## Crystals that contain nitrogen: calculated density, mean nearest-neighbour distance and formation energy

Calculations with Quantum ESPRESSO 7.5 at the PBEsol level supply the density, mean nearest-neighbour distance and formation energy of the 10 crystals that contain nitrogen assembled in the table. Unlike the other entries, the mean atomic mass is taken from the formula rather than from the calculations.

| crystal | mean atomic mass (u) | density (g/cm³) | mean nearest-neighbour distance (Å) | formation energy (eV/atom) |
|---|---|---|---|---|
| La3InN (Pm-3m) | 109.1 | 7.0 | 2.74 | -0.9385 |
| Hf2TaNbN4 (P-6m2) | 85.9 | 13.1 | 2.21 | -1.5981 |
| Rb2Ti2Cu2PN3 (Fmm2) | 46.7 | 4.3 | 2.19 | -0.6478 |
| ZrNb2RuN4 (P-6m2) | 54.3 | 8.5 | 2.18 | -0.8767 |
| Cr4Sn2CN (P-3m1) | 58.9 | 7.9 | 2.18 | -0.1412 |
| NbMoN2 (Cm) | 54.2 | 8.9 | 2.17 | -0.9439 |
| WMo3N4 (P-6m2) | 66.0 | 11.1 | 2.14 | -0.6011 |
| Ga3PN2 (P6_3mc) | 44.7 | 5.3 | 2.01 | -0.3090 |
| CdSiN2 (R3m) | 42.1 | 5.8 | 1.83 | -0.2211 |
| AlB4N5 (R3m) | 14.0 | 3.5 | 1.57 | -1.1528 |

The mean nearest-neighbour distance spans the range from 1.57 Å for AlB4N5 to 2.74 Å for La3InN. In most of these crystals a higher mean atomic mass is matched by a larger mean nearest-neighbour distance, although this holds as a tendency rather than a rule. A counterexample is provided by WMo3N4, whose mean atomic mass is higher than that of Rb2Ti2Cu2PN3 (66.0 u against 46.7 u) while its mean nearest-neighbour distance is smaller (2.14 Å against 2.19 Å).